The table covers 13 crystals that contain gallium. Their volume per atom and formation energy were obtained from calculations with MACE-MPA-0+D3(BJ) in MACE.

| crystal | structure | volume per atom (Å³) | formation energy (eV/atom) |
|---|---|---|---|
| Ga4Sb3As | Cm | 27.2 | −0.15 |
| GaIn5As2P4 | Pm | 25.8 | −0.20 |
| Ga3InP4 | R3m | 21.6 | −0.33 |
| GaInTeS | Pmn2_1 | 25.2 | −0.37 |
| Al3Ga3P5N | Cm | 18.5 | −0.46 |
| GaS | P-6m2 | 22.1 | −0.74 |
| Sc2GaN3 | P-3m1 | 10.6 | −1.48 |
| GaBi3O6 | R3 | 14.7 | −1.53 |
| GaO | I4/mmm | 13.6 | −1.70 |
| GaInCdO4 | Imma | 12.9 | −1.75 |
| AlGaAg2O4 | P-6m2 | 11.7 | −1.77 |
| Sc2GaInO6 | R3 | 11.5 | −2.82 |
| MgScGaO4 | Imma | 11.3 | −2.91 |

Of all entries, the formation energy is highest for Ga4Sb3As, at −0.15 eV/atom, and lowest for MgScGaO4, at −2.91 eV/atom. The volume per atom follows the formation energy in most cases: a higher formation energy, a larger volume per atom. Sc2GaN3 has a higher formation energy than GaInCdO4, −1.48 eV/atom against −1.75 eV/atom, but a smaller volume per atom, 10.6 Å³ against 12.9 Å³. This runs against the trend.